### Computed maximum shift of a host atom and defect formation energy for point defects in crystals that contain nitrogen

The table below has 9 point defects in crystals that contain nitrogen in it. The columns are maximum shift of a host atom and defect formation energy. None of it is measured. It all comes from PET-OMat-S runs in UPET 0.3.1.

```
crystal    crystal structure                                                                 defect  max. shift of a host atom (Å)  defect formation energy (eV)
Ga2AsN                  P3m1                             Ga vacancy (4-fold site), cell of 35 atoms                           0.47                           0.9
Ti4C3N                  R-3m                              C vacancy (site 2 of 2), cell of 31 atoms                           0.08                           1.0
Si3Ge3N8                Imm2                              N vacancy (site 1 of 4), cell of 27 atoms                           0.15                           3.1
AlGaIn2N4                I-4                                       N interstitial, cell of 33 atoms                           0.67                           3.7
Sc5GaN6                 Amm2                                      Ga interstitial, cell of 25 atoms                           0.88                           4.3
Ti5C2N3                 C2/m                             Ti vacancy (site 1 of 3), cell of 29 atoms                           0.08                           4.7
ScAlN2                  C2/m  Al vacancy, +1% biaxial strain in the (11-20) plane, cell of 35 atoms                           0.16                           7.8
Si3N4                  Fd-3m                                       N interstitial, cell of 29 atoms                           0.62                           7.9
Si2GeN4                   Pm                             Si vacancy (site 2 of 4), cell of 41 atoms                           0.23                          11.0
```

Split the table. The 3 crystals that contain gallium have a mean maximum shift of a host atom of 0.67 Å. The others have 0.22 Å. Sort by the maximum shift of a host atom and look at the defect formation energy. It jumps around. No clear relation. These are neutral defects. Any atom added or removed comes from or goes to the pure element.